Each row is one of 15 crystals that contain nitrogen. The shear modulus and volume per atom come from calculations with PET-OMAD-S. The program was UPET.

| crystal | shear modulus (GPa) | volume per atom (Å³) |
|---|---|---|
| AlCu2IN2 (I-4m2) | 41.7 | 13.04 |
| InN (NiAs type) | 42.8 | 12.97 |
| In6PN5 (P31m) | 45.1 | 16.87 |
| Sc4Se3N (Pm-3m) | 59.8 | 17.62 |
| NbAlWN3 (P-62c) | 77.6 | 10.62 |
| Ti2WMoCN (Pmm2) | 90.2 | 12.19 |
| GaN (zinc blende) | 100.0 | 11.38 |
| Mg3ZnSi4N8 (P1) | 104.0 | 10.57 |
| Y2Sc3In3N8 (Cmm2) | 106.2 | 12.51 |
| HfN (WC type) | 135.6 | 11.68 |
| Ti2Nb3CN4 (Immm) | 145.8 | 10.16 |
| Sc4Al3GaN8 (Pm) | 151.0 | 9.96 |
| HfNb3N4 (P-6m2) | 152.1 | 10.66 |
| TaNb2CN2 (P-6m2) | 173.2 | 10.87 |
| VWN2 (P-6m2) | 193.0 | 9.28 |

On the whole, a crystal with a larger volume per atom has a lower shear modulus. This is a tendency, not a law. Y2Sc3In3N8 and NbAlWN3 break the pattern. With 12.51 Å³ against 10.62 Å³, Y2Sc3In3N8 has the larger volume per atom. Its shear modulus of 106.2 GPa is higher than the 77.6 GPa of NbAlWN3.

A near match in volume per atom (10.62 Å³ for NbAlWN3, 10.66 Å³ for HfNb3N4) does not mean a near match in shear modulus. Here it is 77.6 GPa against 152.1 GPa. 3 crystals in the table contain indium. Their mean volume per atom is 14.12 Å³. The rest average 11.50 Å³. The volume per atom ranges from 9.28 Å³ for VWN2 to 17.62 Å³ for Sc4Se3N.

Not all of these crystals are known to be makeable. Some exist only on paper, and these calculations do not settle the matter.